This table holds maximum atomic spin moment and volume per atom for 8 crystals that contain germanium. The calculations used PBE as implemented in VASP. The mean atomic mass was not computed. It is taken from each formula.

| crystal | max. spin moment of an atom (μB) | volume per atom (Å³) | mean atomic mass (u) |
|---|---|---|---|
| FeCuGe2O6 (R3) | 3.9 | 10.4 | 36 |
| FeCo3Si3Ge (R3) | 0.5 | 11.3 | 49 |
| V3RhSi2Ge (Pnma) | 0.0 | 14.0 | 55 |
| Co6SiGeSn (P-6) | 1.1 | 12.8 | 64 |
| LuFe9Ge2 (I4_1/amd) | 2.3 | 13.2 | 69 |
| TaCr6Ge4Sn2 (P6/mmm) | 0.0 | 15.0 | 79 |
| FeMo2Ge2 (Pnnm) | 0.0 | 14.5 | 79 |
| BaCoGe (P2_13) | 0.0 | 23.9 | 90 |

The mean maximum atomic spin moment is 1.7 μB for the 4 crystals that contain iron and 0.3 μB for the rest. The maximum atomic spin moment and the volume per atom mostly run against each other: a larger maximum atomic spin moment usually means a smaller volume per atom. Not all crystals follow this. LuFe9Ge2 has a larger maximum atomic spin moment than FeCo3Si3Ge, 2.3 μB against 0.5 μB. Its volume per atom, 13.2 Å³, is still larger than the 11.3 Å³ of FeCo3Si3Ge.